Below are calculated effective hole mass and band gap for 9 crystals of space group I-4. Method: LDA, program: GPAW 26.7.0. Before these calculations, the structures had been relaxed with PBE. The mean atomic mass column isn't a calculated result. It follows directly from the formula.

\begin{tabular}{lrrr}
\hline
crystal & hole mass (mₑ) & mean atomic mass (u) & band gap (eV) \\
\hline
GaInHgTe4 & 0.13 & 127.9 & 0.5 \\
Ga2HgTe4 & 0.14 & 121.5 & 0.5 \\
Ga2CdTe4 & 0.19 & 108.9 & 0.9 \\
ZnGa2Te4 & 0.18 & 102.2 & 0.9 \\
GaAuGeSe4 & 0.15 & 93.6 & 0.4 \\
AlGaCu2Te4 & 0.12 & 91.8 & 0.4 \\
InPS4 & 0.90 & 45.7 & 2.1 \\
LiPbBO4 & 2.66 & 41.3 & 1.2 \\
TiSiO4 & 1.62 & 23.3 & 4.0 \\
\hline
\end{tabular}

As a rule, though with exceptions, the band gap is larger where the effective hole mass is larger. Compare GaAuGeSe4 and GaInHgTe4: GaAuGeSe4 has an effective hole mass of 0.15 mₑ and GaInHgTe4 one of 0.13 mₑ, so GaAuGeSe4 has the larger effective hole mass. Its band gap is smaller, though: 0.4 eV for GaAuGeSe4, 0.5 eV for GaInHgTe4. 6 of the crystals contain gallium. Their band gap averages 0.6 eV, while the others come to 2.4 eV.